Results for films that contain chromium: surface energy and mean nearest-neighbour distance

Here we collect surface energy and mean nearest-neighbour distance of 15 films that contain chromium, each value calculated with CHGNet 0.3.0 using the chgnet package.

| crystal | crystal structure | film | surface energy (J/m²) | mean nearest-neighbour distance (Å) |
|---|---|---|---|---|
| VCrP2(010) | Imm2 | 4.7 Å | 1.7 | 2.332 |
| YCrO3(001) | Pnma | 10.4 Å | 1.1 | 2.047 |
| CrSb(10-10) | NiAs type | 10.4 Å | 0.6 | 2.732 |
| CrTe(10-10) | NiAs type | 10.7 Å | 0.2 | 2.792 |
| CrAu4(110) | I4/m | 9.2 Å | 0.4 | 2.751 |
| CrSi2(0001) | P6_222 | 8.4 Å | 0.5 | 2.419 |
| CrB(001) | Cmcm | 10.1 Å | 2.2 | 1.956 |
| NbCrP(001) | Pnma | 3.7 Å | 1.6 | 2.427 |
| CrSb2(101) | I4/mcm | 10.8 Å | 0.2 | 2.703 |
| CrB2(11-20) | P6/mmm | 4.4 Å | 1.5 | 1.863 |
| CrAg2O2(10-10) | P-3m1 | 5.0 Å | 0.7 | 2.062 |
| NbCrN(100) | P4/nmm | 4.5 Å | 1.7 | 2.029 |
| CrSe(10-10) | NiAs type | 9.8 Å | 0.3 | 2.615 |
| NaCrSeS(11-20) | R3m | 5.5 Å | 0.4 | 2.504 |
| CrF2(001) | P2_1/c | 4.7 Å | 0.5 | 2.002 |

The table shows the surface energy mostly running against the mean nearest-neighbour distance: larger mean nearest-neighbour distance, lower surface energy. Compare NbCrP(001) with CrF2(001): the mean nearest-neighbour distance of NbCrP(001) is larger (2.427 Å against 2.002 Å), and still its surface energy is higher, at 1.6 J/m² against 0.5 J/m². A close match in mean nearest-neighbour distance (2.419 Å for CrSi2(0001), 2.427 Å for NbCrP(001)) goes with a clear difference in surface energy (0.5 J/m² against 1.6 J/m²).